# Calculated lattice parameter b and lattice parameter a of crystals of space group P2_1/c

The following table holds calculated values. It gives the lattice parameter b and lattice parameter a for 7 crystals of space group P2_1/c. The calculations used AM05 in SIESTA 5.4.2.

```
crystal   b (Å)  a (Å)
TaNO     5.0223   4.95
HfO2     5.1652   5.09
ZrO2     5.2204   5.14
LiCoF4   4.6532   5.56
TaPO     5.6223   5.96
TaAsO    5.6518   6.05
WS2      5.9659   6.08
```

As a rule, a larger lattice parameter a goes with a larger lattice parameter b in this table. Compare LiCoF4 with HfO2. The lattice parameter a is larger for LiCoF4 (5.56 Å against 5.09 Å). The lattice parameter b is smaller for LiCoF4 (4.6532 Å against 5.1652 Å). This runs against the tendency. Going down the group in TaNO 4.95 Å, TaPO 5.96 Å, TaAsO 6.05 Å, the lattice parameter a increases step by step. The lattice parameter a ranges from 4.95 Å for TaNO to 6.08 Å for WS2.